**Table of minimum direct gaps for crystals of space group R-3c**

This table gives calculated minimum direct gaps for 12 crystals of space group R-3c. The method is PBE+U, and the calculations were done in VASP 6.6.1. The structures come from an earlier relaxation with PBE. Unlike the other columns, the mean atomic mass needs no calculation. The formula fixes it.

```
crystal  mean atomic mass (u)  minimum direct gap (eV)
In2O3                    55.5                      1.0
ScCoO3                   30.4                      1.5
Ga2O3                    37.5                      2.6
YFeO3                    38.5                      3.0
YCrO3                    37.8                      3.3
CoCO3                    23.8                      3.3
LaGaO3                   51.3                      3.5
ScAlO3                   24.0                      3.9
NiCO3                    23.7                      4.0
YAlO3                    32.8                      5.1
MgCO3                    16.9                      5.6
Al2O3                    20.4                      5.8
```

Crystals with a higher mean atomic mass tend to have a smaller minimum direct gap. Compare LaGaO3 with ScCoO3. With 51.3 u against 30.4 u, LaGaO3 has the higher mean atomic mass. Its minimum direct gap, however, is larger, at 3.5 eV against 1.5 eV. Of the crystals listed, 3 contain aluminium. Their mean minimum direct gap is 4.9 eV, while the remaining crystals average 3.1 eV.